The following table collects calculated values of the volume per atom and minimum direct gap for 15 crystals that contain copper. Each value was obtained with LDA, as implemented in SIESTA 5.4.2. The calculations leave open whether all of these crystals can be made. Some exist only on paper.

```
crystal	structure	volume per atom (Å³)	minimum direct gap (eV)
CuCSN	P6_3mc	16.178	2.62
Y2CuAgO4	P-6m2	15.261	2.55
Na2CuBr2Cl	P3m1	20.721	1.88
CuI	R3m	25.977	1.63
Cu3AgI4	P-43m	27.574	1.42
CuAgBi2O4	P-6m2	17.500	1.27
GaInCu2O4	P-3m1	11.979	1.10
Al2CuAsTe2	I-4m2	25.056	0.92
AlGaCu2Te4	I-4	26.697	0.78
CuBiSCl2	Cmcm	20.233	0.66
Cu2AuI3	P3m1	27.138	0.65
Mg4GaCuO6	P2/m	9.321	0.59
CaCu2SnSe3S	Cm	24.040	0.53
Cu5AuBr6	P3m1	22.134	0.42
Cu2ZnSnS4	I-42m	18.995	0.15
```

The volume per atom ranges from 9.321 Å³ for Mg4GaCuO6 to 27.574 Å³ for Cu3AgI4. Knowing the minimum direct gap of a crystal in this table says little about its volume per atom. The 4 crystals that contain oxygen have a mean volume per atom of 13.515 Å³. For the others, the mean is 23.158 Å³.